The Poisson's ratio, shear modulus and Debye temperature of crystals that contain nickel

The table below gives the Poisson's ratio, shear modulus and Debye temperature of 10 crystals that contain nickel, calculated with PET-OMat-S in UPET 0.3.1. The mean atomic mass in the table is not a calculated result. It follows directly from the chemical formula.

| crystal | structure | mean atomic mass (u) | Poisson's ratio | shear modulus (GPa) | elastic Debye temperature (K) |
|---|---|---|---|---|---|
| TiAl2Ni | Pmc2_1 | 40.13 | 0.3801 | 32 | 360.96 |
| Al2NiCu4Ag | R3m | 59.34 | 0.3891 | 32 | 293.11 |
| CoNiRu2Si8 | P2/m | 45.37 | 0.3984 | 34 | 353.07 |
| NiF2 | P4_2/mnm | 32.23 | 0.3167 | 46 | 462.17 |
| NiMo3 | Cu3Au type | 86.64 | 0.4012 | 46 | 298.34 |
| Al3NiPtMo | Amm2 | 71.78 | 0.3091 | 73 | 405.12 |
| ZrTa5NiGe2 | Amm2 | 133.33 | 0.3101 | 79 | 318.57 |
| TiNi4Mo | F-43m | 63.10 | 0.2983 | 92 | 473.18 |
| NiRuSi2 | P2_1 | 53.98 | 0.3087 | 93 | 513.96 |
| NiIr | Pmmm | 125.46 | 0.3009 | 119 | 384.67 |

Among the crystals that contain aluminium, of which there are 3, the shear modulus averages 46 GPa. The rest of the table averages 73 GPa. Compare Poisson's ratio and shear modulus and you find that the higher the Poisson's ratio, the lower the shear modulus, in most but not all cases. A counterexample is NiMo3, which has a higher Poisson's ratio than TiAl2Ni (0.4012 against 0.3801) and still a shear modulus that is higher (46 GPa against 32 GPa).

A word of caution: whether all of these crystals can be made is not something these calculations reveal. Some exist only on paper.